### Calculated Fermi velocity and density of states near the Fermi level for crystals of four elements

Here are 12 crystals of four elements, each with its Fermi velocity and density of states near the Fermi level as calculated by TPSS. The calculations were run in VASP. These calculations start from structures that had already been relaxed, using PBEsol rather than the method applied here.

```
crystal,mean Fermi velocity (×10⁵ m/s),DOS within 0.2 eV of the Fermi level (states/eV per atom)
NiCuAgSn (F-43m),7.329,0.45
SnPbSbCl (Amm2),7.077,0.32
CoRuWMo (Pmmm),5.341,0.80
MnFeNiPt (Pmmm),3.174,1.02
GaInSbN (Pmm2),7.672,0.28
CdSnSbCl (Amm2),7.650,0.28
CsGaTeO (Pmm2),9.235,0.18
AuSbAsBr (R3m),5.335,0.62
HfTiCN (R3m),6.750,0.29
HfTiCO (R3m),5.483,0.34
GeSnSbCl (Amm2),6.476,0.44
TaWCN (R3m),6.795,0.31
```

The Fermi velocity ranges from 3.174 ×10⁵ m/s for MnFeNiPt up to 9.235 ×10⁵ m/s for CsGaTeO. Crystals with a higher density of states near the Fermi level tend to have a lower Fermi velocity. The tendency does not hold everywhere. Compared with HfTiCN, NiCuAgSn has a higher density of states near the Fermi level (0.45 states/eV per atom against 0.29 states/eV per atom) but a higher Fermi velocity (7.329 ×10⁵ m/s against 6.750 ×10⁵ m/s).